## Outward shift of the neighbours and maximum shift of a host atom of nitrogen vacancies

Each row of the table is one of 10 nitrogen vacancies. The columns give the outward shift of the neighbours and maximum shift of a host atom. These are results of MACE-MPA-0 calculations in MACE 0.3.16.

| crystal | crystal structure | defect | mean outward shift of neighbours (Å) | max. shift of a host atom (Å) |
|---|---|---|---|---|
| Nb2WCN2 | Amm2 | N vacancy (next to 2 Nb and 4 W), cell of 29 atoms | −0.02 | 0.05 |
| Ge3N4 | P6_3/m | N vacancy (site 2 of 2), cell of 27 atoms | −0.13 | 0.13 |
| AlGa5PN5 | R3 | N vacancy (site 3 of 3), cell of 23 atoms | −0.02 | 0.23 |
| ZrSi3Ge2N8 | Pm | N vacancy (site 7 of 8), cell of 41 atoms | −0.10 | 0.48 |
| Y3Al2InN6 | P31m | N vacancy (next to 1 In and 3 Y), cell of 35 atoms | −0.09 | 0.27 |
| Y3Sc2AlN6 | P3m1 | N vacancy (site 5 of 6), cell of 35 atoms | 0.13 | 0.17 |
| Al2GaN3 | Immm | N vacancy (site 2 of 2), cell of 29 atoms | −0.06 | 0.39 |
| MgGeN2 | P3m1 | N vacancy (next to 3 Ge and 1 Mg), cell of 35 atoms | −0.06 | 0.10 |
| ScAl2Ga3N6 | P31m | N vacancy (next to 3 Ga and 1 Sc), cell of 35 atoms | −0.12 | 0.13 |
| Si3N4 | Fd-3m | N vacancy, cell of 27 atoms | 0.05 | 0.12 |

The N vacancy in ZrSi3Ge2N8 has the largest maximum shift of a host atom, with 0.48 Å. The N vacancy in Nb2WCN2 has the smallest, with 0.05 Å. There is no clear link between the maximum shift of a host atom and the outward shift of the neighbours in this set.